The table below lists elastic constant C11, bulk modulus and Debye temperature for 13 crystals that contain platinum. All values were calculated with EAM in LAMMPS.

```
crystal     structure  C11 (GPa)  bulk modulus (GPa)  elastic Debye temperature (K)
CoPt3      Cu3Au type     356.61              282.89                            286
CoPdPt           I4mm     352.23              237.86                            306
CoNiPt2          P3m1     309.57              217.06                            278
NiPt           P4/mmm     301.05              214.59                            267
Pd3Pt      Cu3Au type     289.45              240.05                            279
Fe2Co5Pt3        P3m1     255.91              190.09                            296
CoNiCu3Pt        P3m1     241.71              148.11                            309
TiCu4Pt         F-43m     238.69              165.85                            355
Ni2PdPt         I-4m2     233.50              202.51                            283
NiCu2Pt        P4/mmm     229.30              180.27                            308
Fe2Ni9Pt       P4/mmm     228.11              176.15                            390
TiAgPt2        P4/mmm     214.17              182.81                            236
Al3CuPt          P3m1     108.41               87.31                            179
```

Crystals with a higher bulk modulus mostly have a higher elastic constant C11 as well. It is a tendency, not a strict rule. TiAgPt2 is one case that doesn't fit. Its bulk modulus of 182.81 GPa is higher than the 148.11 GPa of CoNiCu3Pt. Its elastic constant C11 of 214.17 GPa is lower than the 241.71 GPa of CoNiCu3Pt.